### Elemental crystals: computed density and volume per atom

For 11 elemental crystals, the density and volume per atom given here come from SVWN5 calculations run in VASP.

<table>
<tr><th>crystal</th><th>density (g/cm³)</th><th>volume per atom (Å³)</th></tr>
<tr><td>C (P6_3/mmc)</td><td>3.61</td><td>5.5</td></tr>
<tr><td>C (diamond)</td><td>3.61</td><td>5.5</td></tr>
<tr><td>Ru (hcp)</td><td>12.83</td><td>13.1</td></tr>
<tr><td>Os (hcp)</td><td>22.99</td><td>13.7</td></tr>
<tr><td>Pd (fcc)</td><td>12.53</td><td>14.1</td></tr>
<tr><td>Re (hcp)</td><td>21.56</td><td>14.3</td></tr>
<tr><td>Al (fcc)</td><td>2.82</td><td>15.9</td></tr>
<tr><td>Ag (fcc)</td><td>11.24</td><td>15.9</td></tr>
<tr><td>Au (fcc)</td><td>19.76</td><td>16.6</td></tr>
<tr><td>Si (diamond)</td><td>2.36</td><td>19.8</td></tr>
<tr><td>Ge (diamond)</td><td>5.43</td><td>22.2</td></tr>
</table>

The table gives no sign of a systematic relation between density and volume per atom. The density follows from two quantities: mean atomic mass in u and volume per atom in Å³. Their ratio, multiplied by 1.6605, is the density in g/cm³.